# Calculated work function and mean nearest-neighbour distance of films with (001) faces

The following 6 films with (001) faces were calculated with r2SCAN in the unnamed plane-wave code, and the table gives their work function and mean nearest-neighbour distance.

| crystal | crystal structure | film | work function (eV) | mean nearest-neighbour distance (Å) |
|---|---|---|---|---|
| CrBr2(001) | rutile | 5.6 Å | 5.739 | 2.550 |
| ScAs(001) | rock salt | 10.8 Å | 4.299 | 2.696 |
| YC2(001) | I4/mmm | 15.4 Å | 4.243 | 1.663 |
| Hf2Ta3(001) | C2/m | 5.8 Å | 3.411 | 2.733 |
| YS(001) | rock salt | 10.9 Å | 2.335 | 2.738 |
| ThN(001) | rock salt | 7.7 Å | 2.207 | 2.522 |

YS(001) has the largest mean nearest-neighbour distance in this set (2.738 Å). The smallest value is that of YC2(001) (1.663 Å). Sorting the crystals by work function gives no systematic ordering of the mean nearest-neighbour distance. With almost equal work functions, 4.299 eV for ScAs(001) and 4.243 eV for YC2(001), the two crystals differ clearly in mean nearest-neighbour distance, at 2.696 Å and 1.663 Å.